**Minimum direct gap and mean nearest-neighbour distance computed for crystals that contain chlorine**

The table below lists the minimum direct gap and mean nearest-neighbour distance of 11 crystals that contain chlorine, calculated with PBEsol+D3(BJ) in GPAW.

```
crystal             minimum direct gap (eV)  mean nearest-neighbour distance (Å)
CsCl (rock salt)                       5.10                               3.3881
MgCl2 (R-3m)                           5.48                               2.4794
Al2Se2BrCl (Pmm2)                      1.33                               2.4470
BaCl2 (Pnma)                           4.76                               3.0593
BaClF (P4/nmm)                         5.17                               2.7846
Cs2BrCl (P4/mmm)                       4.73                               3.5331
CsICl2 (R-3m)                          2.38                               2.7728
CaCl2 (Pnnm)                           5.33                               2.6938
ClF3 (Cmc2_1)                          2.82                               1.7019
BeCl2 (CdI2 type)                      6.18                               2.2314
Cs2AgSbCl6 (Fm-3m)                     2.24                               2.8199
```

The largest mean nearest-neighbour distance in the table belongs to Cs2BrCl, with 3.5331 Å. The smallest belongs to ClF3, with 1.7019 Å. No clear trend connects the minimum direct gap with the mean nearest-neighbour distance for these crystals.